# Computed ionisation energy and band gap for a set of films that contain silicon

I calculated the ionisation energy and band gap of 8 films that contain silicon with r2SCAN, using GPAW, and the values are collected below. I used structures that had been relaxed beforehand with PBEsol.

```
crystal         crystal structure              film  ionisation energy (eV)  band gap (eV)
SiO2(0001)                 P3_221            10.9 Å                     8.7           4.44
SiGe(11-20)              wurtzite   5.8 Å, H-capped                     5.3           2.46
SiGe2Sn(11-20)                R3m   4.1 Å, H-capped                     5.1           2.18
SiGe3Sn2(100)                Imm2   4.2 Å, H-capped                     4.9           1.37
SiC2(11-20)                 P-3m1             4.4 Å                     4.9           0.30
SiGe3(11-20)                 P3m1  11.8 Å, H-capped                     4.6           1.17
Si3Ge(010)                   Imm2  19.2 Å, H-capped                     4.5           0.72
BaAlSiH(11-20)               P3m1            10.8 Å                     3.8           0.67
```

Of all entries, SiO2(0001) shows the highest ionisation energy, at 8.7 eV, while the lowest ionisation energy belongs to BaAlSiH(11-20), at 3.8 eV. As a tendency, I see a larger band gap in the crystals whose ionisation energy is higher. This does not hold for SiC2(11-20) and Si3Ge(010). With 4.9 eV against 4.5 eV, SiC2(11-20) has the higher ionisation energy, yet its band gap is smaller: 0.30 eV against 0.72 eV.